## Mean nearest-neighbour distance, elastic constant C12 and elastic constant C11 of crystals that contain magnesium: Calculated Values

For 10 crystals that contain magnesium, the mean nearest-neighbour distance, elastic constant C12 and elastic constant C11 were calculated with PBEsol using SIESTA, and the table gives the results.

| crystal | structure | mean nearest-neighbour distance (Å) | C12 (GPa) | C11 (GPa) |
|---|---|---|---|---|
| MgS | zinc blende | 2.466 | 49.4 | 72.2 |
| MgCdS2 | P3m1 | 2.483 | 52.0 | 84.4 |
| MgO | P4_2/mnm | 1.969 | 97.4 | 117.3 |
| MgHgSe2 | P6_3mc | 2.623 | 43.9 | 69.0 |
| MgCdSe2 | P3m1 | 2.605 | 44.5 | 71.0 |
| KMgF3 | cubic perovskite | 2.173 | 40.5 | 140.7 |
| MgCdS2 | I-42d | 2.472 | 56.4 | 73.9 |
| MgCdTe2 | P3m1 | 2.807 | 34.7 | 57.4 |
| MgSnPbTe3 | P3m1 | 3.091 | 25.7 | 78.3 |
| MgNi4S6 | R-3 | 2.311 | 93.2 | 171.7 |

Crystals with a higher elastic constant C11 mostly have a smaller mean nearest-neighbour distance. MgSnPbTe3 and MgCdSe2 run against this tendency: MgSnPbTe3 has the higher elastic constant C11 (78.3 GPa against 71.0 GPa), yet its mean nearest-neighbour distance is larger, 3.091 Å against 2.605 Å. The elastic constant C11 ranges from 57.4 GPa for MgCdTe2 to 171.7 GPa for MgNi4S6.